For 7 point defects in crystals that contain oxygen, the table gives the maximum atomic spin moment and maximum gap near the Fermi level. These are calculated values, obtained with PBE+D3(BJ) in CP2K. All calculations start from structures relaxed with r2SCAN.

| crystal | crystal structure | defect | max. spin moment of an atom (μB) | max. gap near the Fermi level (eV) |
|---|---|---|---|---|
| AlInO3 | P6_3/mmc | N-doped, cell of 30 atoms | 0.609 | 1.95 |
| MgAlInO4 | Imma | Mg vacancy, cell of 27 atoms | 0.544 | 2.07 |
| NaMgBO3 | C2/c | 25% Ge | 0.532 | 2.63 |
| LuAl2GaO6 | R3 | Al vacancy (site 2 of 2), cell of 39 atoms | 0.469 | 3.69 |
| KNa2AsO4 | I-42m | Si-doped, cell of 32 atoms | 0.265 | 3.50 |
| ZnSiO3 | R32 | Zn vacancy, cell of 39 atoms | 0.264 | 3.25 |
| LuAl3O6 | R3 | Hg-doped, cell of 40 atoms | 0.136 | 3.62 |

In general, crystals with a larger maximum gap near the Fermi level have a smaller maximum atomic spin moment, although the relation is only approximate. The trend does not hold for the Al vacancy in LuAl2GaO6 and the Zn vacancy in ZnSiO3. With 3.69 eV against 3.25 eV, the Al vacancy in LuAl2GaO6 has the larger maximum gap near the Fermi level, and still its maximum atomic spin moment, at 0.469 μB, is larger than that of the Zn vacancy in ZnSiO3, at 0.264 μB. In this table, N-doped AlInO3 has the largest maximum atomic spin moment, at 0.609 μB, and Hg-doped LuAl3O6 the smallest, at 0.136 μB.